## Results for films with (11-20) faces: band gap, mean nearest-neighbour distance and surface energy

We calculated band gap, mean nearest-neighbour distance and surface energy for 9 films with (11-20) faces. All values come from r2SCAN calculations carried out in VASP 6.6.1.

| crystal | crystal structure | film | band gap (eV) | mean nearest-neighbour distance (Å) | surface energy (J/m²) |
|---|---|---|---|---|---|
| Sn2SbBr(11-20) | P-6m2 | 4.3 Å | 0.6 | 2.912 | 0.252 |
| K4HgP2(11-20) | R-3m | 11.2 Å | 0.9 | 2.851 | 0.320 |
| HgCdTe2(11-20) | P3m1 | 6.9 Å | 1.7 | 2.787 | 0.188 |
| ScCuTe2(11-20) | P3m1 | 4.2 Å | 1.3 | 2.617 | 0.349 |
| PtRu(11-20) | WC type | 5.5 Å | 0.0 | 2.560 | 2.495 |
| In3AsP2(11-20) | P3m1 | 8.4 Å | 1.5 | 2.546 | 0.644 |
| Al3NiCu(11-20) | P-3m1 | 4.1 Å | 0.0 | 2.424 | 1.548 |
| MgZnSeS(11-20) | P3m1 | 10.0 Å | 3.1 | 2.378 | 0.481 |
| NbSiC2(11-20) | R3m | 8.0 Å | 0.0 | 1.902 | 1.809 |

The surface energy ranges from 0.188 J/m² for HgCdTe2(11-20) to 2.495 J/m² for PtRu(11-20). In most pairs of crystals, the one with the higher surface energy has the smaller mean nearest-neighbour distance. A departure from this pattern is seen for PtRu(11-20) and MgZnSeS(11-20). Their surface energies are 2.495 J/m² and 0.481 J/m², so PtRu(11-20) has the higher surface energy, but the mean nearest-neighbour distances are 2.560 Å and 2.378 Å, so the mean nearest-neighbour distance of PtRu(11-20) is larger.